For 12 crystals that contain germanium, the minimum direct gaps were calculated with HSE06@PBE in GPAW and collected in the table below. Structural relaxation had been carried out earlier with a different method, PBEsol. The mean atomic mass came from the formula alone and needed no calculation.

```
crystal      structure  minimum direct gap (eV)  mean atomic mass (u)
Ge5Te2Se2S          Cm                      0.5                  80.8
Si5Ge3           P-4m2                      1.2                  44.8
SiGeSn4O8         P3m1                      2.2                  50.3
Zr2GeSnO8         Amm2                      3.2                  41.8
Ge2SiN4            R3m                      3.2                  32.8
GeSnO4           I-4m2                      3.6                  42.6
BaZrGe2O7         Imma                      3.9                  44.2
WGeO5             I4mm                      4.1                  48.1
HfSiGeN4    I2_12_12_1                      4.3                  47.9
Si6GeSnO16          C2                      5.9                  25.7
Mg2SiGeO6           R3                      6.6                  24.5
LiGeBO4            I-4                      6.9                  22.1
```

The crystals with the higher mean atomic mass generally had the smaller minimum direct gap. The tendency did not hold for HfSiGeN4 and Ge2SiN4. With a higher mean atomic mass (47.9 u against 32.8 u), HfSiGeN4 nevertheless had the larger minimum direct gap of the two (4.3 eV against 3.2 eV).

With a mean atomic mass of 44.8 u, Si5Ge3 was close to BaZrGe2O7 (44.2 u), but its minimum direct gap of 1.2 eV differed clearly from the 3.9 eV of BaZrGe2O7. Divided into the 8 crystals that contain oxygen and the remaining ones, the table gave mean values of minimum direct gap of 4.5 eV and 2.3 eV. Of the crystals listed, LiGeBO4 had the largest minimum direct gap, 6.9 eV, and Ge5Te2Se2S had the smallest minimum direct gap, 0.5 eV.